# Calculated maximum atomic spin moment and distance to the site's neighbours of cobalt-doped crystals

This exercise uses calculated data for 14 cobalt-doped crystals. The table gives maximum atomic spin moment and distance to the site's neighbours, obtained with PBE in VASP 6.6.1.

```
crystal   crystal structure                                                               defect  max. spin moment of an atom (μB)  mean distance to neighbours (Å)
Cu2O                  Pn-3m                                           Co-doped, cell of 24 atoms                             1.875                           1.8390
BiFeO3                  R3c                                           Co-doped, cell of 30 atoms                             3.696                           2.0580
CuAgS                  Cmcm  Co-doped, +1.5% biaxial strain in the (001) plane, cell of 24 atoms                             1.694                           2.3102
MnB2                 P6/mmm                                           Co-doped, cell of 24 atoms                             1.915                           2.2500
Pt                      fcc                                           Co-doped, cell of 27 atoms                             2.159                           2.7591
MgCO3                  R-3c                                           Co-doped, cell of 40 atoms                             2.619                           2.1315
Ni3Pt            Cu3Au type                                           Co-doped, cell of 32 atoms                             1.885                           2.5227
AlIn2Sb3              I-4m2                                           Co-doped, cell of 30 atoms                             1.574                           2.5466
Ag                      fcc                                           Co-doped, cell of 27 atoms                             1.715                           2.8796
FePd                   R-3m                                           Co-doped, cell of 32 atoms                             2.931                           2.6852
GaInN2                P-4m2    Co-doped, −2% biaxial strain in the (001) plane, cell of 32 atoms                             2.628                           1.9620
Fe                      bcc                                           Co-doped, cell of 32 atoms                             2.290                           2.4499
Cu3AsS4              Pmn2_1                                           Co-doped, cell of 32 atoms                             1.635                           2.2041
FeNi3            Cu3Au type                                           Co-doped, cell of 32 atoms                             2.889                           2.4999
```

Does the maximum atomic spin moment follow the distance to the site's neighbours? For these crystals, no clear pattern emerges. Split the table into two groups. The 4 crystals that contain iron have a mean maximum atomic spin moment of 2.952 μB. The others have a mean of 1.970 μB.